**Computed band gaps: crystals of space group Cm**

This page collects calculated band gaps for 9 crystals of space group Cm. The calculations were carried out in VASP at the LAK level. The crystal structures had been relaxed with PBEsol before these calculations. No calculation is needed for the mean atomic mass, which is given by the formula.

```
crystal       band gap (eV)  mean atomic mass (u)
In4Sb3P                0.20                 106.9
Zr3HfTi2N4             0.00                  60.4
Cd3HgS4                1.43                  83.3
TaNbAl4Ni2             0.00                  62.4
Al3In2Sb2As3           1.48                  77.9
GeSnTe2                0.21                 111.6
Zr3Ti3N4               0.00                  47.3
Pb2TeSe                1.05                 155.2
Nb3AsP2                0.00                  69.3
```

When the crystals are compared by band gap, those with the larger values are mostly found to have a higher mean atomic mass too. Al3In2Sb2As3 and GeSnTe2 go against this. Although the band gap of Al3In2Sb2As3 (1.48 eV) is larger than that of GeSnTe2 (0.21 eV), a lower mean atomic mass is obtained for Al3In2Sb2As3: 77.9 u against 111.6 u.